# Results for films that contain nitrogen: electron affinity, ionisation energy and band gap

Calculations with HSE06@PBE in GPAW 26.7.0 have given us the electron affinity, ionisation energy and band gap of 9 films that contain nitrogen, which are set out in the table below. We took the crystal structures as relaxed earlier with PBEsol.

<table>
<tr><th>crystal</th><th>crystal structure</th><th>film</th><th>electron affinity (eV)</th><th>ionisation energy (eV)</th><th>band gap (eV)</th></tr>
<tr><td>GaAl3N4(010)</td><td>Cm</td><td>7.8 Å</td><td>2.85</td><td>6.6</td><td>3.74</td></tr>
<tr><td>AlN(11-20)</td><td>wurtzite</td><td>7.8 Å</td><td>2.56</td><td>6.6</td><td>4.02</td></tr>
<tr><td>AlGaInN3(11-20)</td><td>P3m1</td><td>6.5 Å</td><td>4.07</td><td>6.2</td><td>2.17</td></tr>
<tr><td>AlB3N4(11-20)</td><td>P3m1</td><td>6.7 Å</td><td>2.72</td><td>6.2</td><td>3.50</td></tr>
<tr><td>AlBN2(11-20)</td><td>P3m1</td><td>4.3 Å</td><td>2.65</td><td>5.8</td><td>3.19</td></tr>
<tr><td>MgGeN2(100)</td><td>Pna2_1</td><td>5.5 Å</td><td>3.06</td><td>5.8</td><td>2.74</td></tr>
<tr><td>Si6As2N4O3(010)</td><td>–</td><td>8 Å, As at the surface</td><td>3.67</td><td>5.3</td><td>1.68</td></tr>
<tr><td>BaSiN2(001)</td><td>Cmce</td><td>11.3 Å</td><td>0.98</td><td>4.1</td><td>3.07</td></tr>
<tr><td>Li2SnN2(10-11)</td><td>P-3m1</td><td>10.0 Å</td><td>2.05</td><td>3.9</td><td>1.89</td></tr>
</table>

Taking the mean ionisation energy separately, we obtain 6.3 eV for the 5 crystals that contain aluminium and 4.8 eV for all others. As the ionisation energy becomes higher, the band gap generally becomes larger as well, though a few crystals may depart from this pattern. This tendency does not hold everywhere. AlGaInN3(11-20) has a higher ionisation energy than AlBN2(11-20) (6.2 eV against 5.8 eV), yet its band gap of 2.17 eV is smaller than the 3.19 eV of AlBN2(11-20).